# Calculated outward shift of the neighbours and maximum shift of a host atom for point defects in crystals that contain aluminium

The table below lists 12 point defects in crystals that contain aluminium with their outward shift of the neighbours and maximum shift of a host atom, all calculated with PBEsol in VASP 6.6.1.

| crystal | crystal structure | defect | mean outward shift of neighbours (Å) | max. shift of a host atom (Å) |
|---|---|---|---|---|
| AlN | zinc blende | N vacancy, cell of 53 atoms | 0.022 | 0.02 |
| AlGa2N3 | P3m1 | Al-on-Ga antisite (site 1 of 4), cell of 48 atoms | -0.043 | 0.05 |
| TiAl6Mo | C2/m | Mo-on-Al antisite (next to 8 Al, 1 Mo and 3 Ti), cell of 24 atoms | -0.025 | 0.10 |
| Al4C3 | R-3m | C vacancy (6-fold site), +1.5% biaxial strain in the (0001) plane, cell of 48 atoms | 0.055 | 0.10 |
| ZnAl2O4 | spinel | Zn-on-Al antisite, cell of 28 atoms | 0.107 | 0.12 |
| AlSnHN2 | P-6m2 | H vacancy, cell of 29 atoms | 0.150 | 0.15 |
| Be2AlGaIr4 | R-3m | Ir vacancy (next to 1 Al, 4 Be and 3 Ga), cell of 31 atoms | -0.038 | 0.15 |
| Al7Sb3As4 | R3m | As-on-Sb antisite (site 3 of 3), cell of 42 atoms | -0.150 | 0.15 |
| AlGaSbAs | Pm | As-on-Sb antisite (site 3 of 4), cell of 32 atoms | -0.117 | 0.17 |
| Al2Cu | P-3m1 | Al vacancy, +2% biaxial strain in the (0001) plane, cell of 26 atoms | -0.020 | 0.19 |
| Al2GaN3 | Cmc2_1 | Ga-on-N antisite (next to 1 Al and 3 Ga), cell of 24 atoms | 0.285 | 0.38 |
| AlP | Pa-3 | P vacancy, cell of 31 atoms | -0.165 | 0.55 |

- In this table, the outward shift of the neighbours and the maximum shift of a host atom show no clear relation to each other.
- The outward shift of the neighbours ranges from -0.165 Å for the P vacancy in AlP up to 0.285 Å for the Ga-on-N antisite in Al2GaN3.
- If we separate out the 4 crystals that contain nitrogen, their outward shift of the neighbours averages 0.103 Å. For the rest, the average is -0.044 Å.